Films with (100) faces, work function and surface energy

For 10 films with (100) faces, the table gives the work function and surface energy as calculated with PBE in PySCF 2.15.1.

```
crystal	crystal structure	film	work function (eV)	surface energy (J/m²)
TaAs(100)	I4_1md	8.7 Å	4.763	2.3
AlCu3(100)	Pmmn	6.4 Å	4.804	1.3
TiPt(100)	Pmma	4.6 Å	4.428	1.8
AlIn2SbP2(100)	I4mm	5.6 Å	4.314	0.5
Sn(100)	I4_1/amd	5.9 Å	3.932	0.3
Al2Ru(100)	I4/mmm	9.5 Å	4.341	2.5
Ag(100)	C2/m	10.3 Å	4.225	0.9
LaAu2Si2(100)	I4/mmm	8.8 Å	4.023	1.1
Al3Ag(100)	C2/m	9.6 Å	4.063	0.6
AgTe2Se(100)	I4/mmm	5.8 Å	4.143	0.3
```

The work function is almost equal for AlIn2SbP2(100) and Al2Ru(100), at 4.314 eV and 4.341 eV. Their surface energy differs clearly: 0.5 J/m² against 2.5 J/m². In most cases, a crystal whose work function is larger also has a higher surface energy.

AlCu3(100) and Al2Ru(100) run against this tendency. AlCu3(100) has the larger work function, 4.804 eV against 4.341 eV, but its surface energy, 1.3 J/m², is lower than the 2.5 J/m² of Al2Ru(100). Averaged over the 3 crystals that contain silver, the surface energy is 0.6 J/m². Averaged over the others, it is 1.4 J/m².